Here I report calculated density and estimated Vickers hardness for 11 crystals that contain tin. All values come from GFN1-xTB calculations carried out in tblite.

```
crystal,structure,density (g/cm³),estimated Vickers hardness (GPa)
Si3GeSn4,Cm,4.8,3.1
Si3GeSn2,Imm2,4.3,3.7
Si3Ge4Sn2C,R3m,4.7,3.8
Si6GeSn5,Cm,4.4,3.8
SiGe8Sn3,P31m,5.1,3.9
Ge3Sn2,Cm,5.5,3.9
Si2Sn,I-4m2,3.9,4.5
Si2Ge2Sn,Cm,4.3,4.8
Si2Ge3Sn,Cc,4.5,5.1
Si5Sn,P2_1/m,3.1,5.9
Si3Ge5Sn2C10,C2,5.5,16.2
```

No consistent trend links the estimated Vickers hardness to the density among these crystals.